The distance to the site's neighbours, change in volume per atom and maximum gap near the Fermi level tabulated here were calculated for 9 point defects in crystals that contain sulfur. The calculations used HSE06 and were run in the unnamed code.

```
crystal       crystal structure                      defect  mean distance to neighbours (Å)  change in volume (%)  max. gap near the Fermi level (eV)
Ag2HgSiSe2S2                 C2  Br-doped, cell of 32 atoms                            2.296                   3.5                                 0.9
PdS                      P4_2/m  Sb-doped, cell of 32 atoms                            2.543                   2.3                                 0.5
Ag2SO3                   P2_1/c  Sb-doped, cell of 48 atoms                            1.923                   1.9                                 2.4
BaTiS4                     C2/c  Zr-doped, cell of 48 atoms                            2.572                   1.0                                 2.4
ZnCu2GeS4                Pmn2_1                      25% Ga                            2.310                   1.0                                 1.3
AgGaS2                    I-42d                    6.25% In                            2.457                   0.8                                 2.2
MgPb5Se4S2                 C2/m  Sn-doped, cell of 48 atoms                            3.045                  -0.3                                 1.1
In2S3                      R-3c  Al-doped, cell of 30 atoms                            2.464                  -2.0                                 1.6
SnS                        Pnma  Rh-doped, cell of 32 atoms                            2.414                  -2.3                                 0.7
```

The maximum gap near the Fermi level and the distance to the site's neighbours do not appear to be related in any consistent way here.